Table of band gaps, crystals that contain aluminium

Calculations with PBEsol in CP2K 2026.2 gave band gaps for 9 crystals that contain aluminium. The results are listed below. The crystal structures were relaxed beforehand with PBE, a different method. The mean atomic mass follows directly from the formula. It was not calculated.

```
crystal,band gap (eV),mean atomic mass (u)
AlPO4 (P3_121),5.50,20.3
AlAsO4 (P3_121),3.80,27.7
AlSbO4 (P3_121),2.62,35.5
AlGaCdS4 (I-4),2.16,48.2
AlInO3 (Cc),2.14,38.0
Al2NiW (Heusler),0.00,74.1
Y2MnAlO6 (R-3),0.00,35.6
Al3Co2Cu3 (P-6m2),0.00,48.7
Hf6AlSiC4 (P-6m2),0.00,97.8
```

The series AlPO4 5.50 eV, AlAsO4 3.80 eV, AlSbO4 2.62 eV replaces one element by the next one down its group. The band gap decreases at each step. Where the band gap is larger, the mean atomic mass is mostly lower. AlGaCdS4 does not follow this. Its band gap is larger than that of Y2MnAlO6, 2.16 eV against 0.00 eV. Yet its mean atomic mass is higher: 48.2 u against 35.6 u. Of the crystals in the table, 5 contain oxygen. Mean band gap of this group: 2.81 eV. Mean band gap of the others: 0.54 eV.